Point defects in crystals that contain palladium: outward shift of the neighbours, defect formation energy and maximum shift of a host atom

The table below lists outward shift of the neighbours, defect formation energy and maximum shift of a host atom for 12 point defects in crystals that contain palladium. All values were calculated at the PBEsol level with Quantum ESPRESSO 7.5.

| crystal | crystal structure | defect | mean outward shift of neighbours (Å) | defect formation energy (eV) | max. shift of a host atom (Å) |
|---|---|---|---|---|---|
| LiGaPd2 | Heusler | Pd vacancy, cell of 31 atoms | -0.112 | 1.5 | 0.18 |
| ScPdSb | Imm2 | Pd vacancy, +0.75% biaxial strain in the (110) plane, cell of 23 atoms | -0.083 | 1.9 | 0.13 |
| Pd | P6_3/mmc | Pd vacancy (site 1 of 2), cell of 35 atoms | -0.043 | 1.4 | 0.05 |
| Fe2PdPt | I4/mmm | Pt vacancy, cell of 31 atoms | -0.039 | 2.7 | 0.07 |
| AuPd | R-3m | Pd vacancy, cell of 31 atoms | -0.029 | 1.3 | 0.05 |
| MgPd3 | Cu3Au type | Pd-on-Mg antisite, cell of 32 atoms | -0.009 | -0.3 | 0.01 |
| PdPt | P4/mmm | Pd-on-Pt antisite, −0.5% biaxial strain in the (001) plane, cell of 32 atoms | 0.002 | 0.0 | 0.01 |
| FeNi2Pd | P4/mmm | Ni-on-Fe antisite, cell of 32 atoms | 0.003 | 0.4 | 0.01 |
| TiPd3 | Cu3Au type | Ti-on-Pd antisite, cell of 32 atoms | 0.006 | 0.0 | 0.05 |
| PdPtSi | I-4m2 | Pd-on-Pt antisite, cell of 24 atoms | 0.014 | 0.2 | 0.01 |
| CoNi3Pd4 | R-3m | Pd-on-Co antisite, cell of 32 atoms | 0.048 | -0.3 | 0.06 |
| K2PdCl4 | P4/mmm | K vacancy, +0.75% biaxial strain in the (001) plane, cell of 27 atoms | 0.072 | 4.5 | 0.17 |

Crystals with a larger maximum shift of a host atom tend to have a higher defect formation energy as well, though not in every case. A counterexample is the Pd-on-Co antisite in CoNi3Pd4 against the Ni-on-Fe antisite in FeNi2Pd: its maximum shift of a host atom is larger (0.06 Å against 0.01 Å), but its defect formation energy of -0.3 eV is lower than the 0.4 eV of the Ni-on-Fe antisite in FeNi2Pd. Energies are for neutral defects, with the pure elements as the source and sink of exchanged atoms.